Below, 7 crystals of four elements with their band gap and effective electron mass, each value calculated at the PBEsol level in GPAW 26.7.0. The structures had been relaxed with PBE beforehand.

\begin{tabular}{lrr}
\hline
crystal & band gap (eV) & electron mass (mₑ) \\
\hline
MgZnCd2Te4 (Aem2) & 1.0 & 0.09 \\
Mg3CdTe2Se2 (Cmm2) & 1.4 & 0.15 \\
Cs2YAgCl6 (Fm-3m) & 3.5 & 0.39 \\
Ba3ZrHf2O9 (Cmmm) & 3.3 & 0.48 \\
BaHfAl2O6 (P4/mmm) & 2.0 & 0.53 \\
Si2GeSnO8 (P3) & 2.7 & 0.58 \\
LuY2ScO6 (R3) & 4.4 & 0.59 \\
\hline
\end{tabular}

Of all entries, LuY2ScO6 has the largest band gap, at 4.4 eV. MgZnCd2Te4 has the smallest, at 1.0 eV. As a rule, band gap and effective electron mass go up together here: a larger band gap mostly comes with a larger effective electron mass. The tendency breaks for Cs2YAgCl6 and BaHfAl2O6. Although the band gap of Cs2YAgCl6 (3.5 eV) is larger than that of BaHfAl2O6 (2.0 eV), the effective electron mass of Cs2YAgCl6 (0.39 mₑ) is smaller than that of BaHfAl2O6 (0.53 mₑ). For the 4 entries that contain oxygen, the average band gap comes to 3.1 eV, and for the remainder to 2.0 eV.

As a rule, band gaps calculated with PBEsol come out smaller than measured.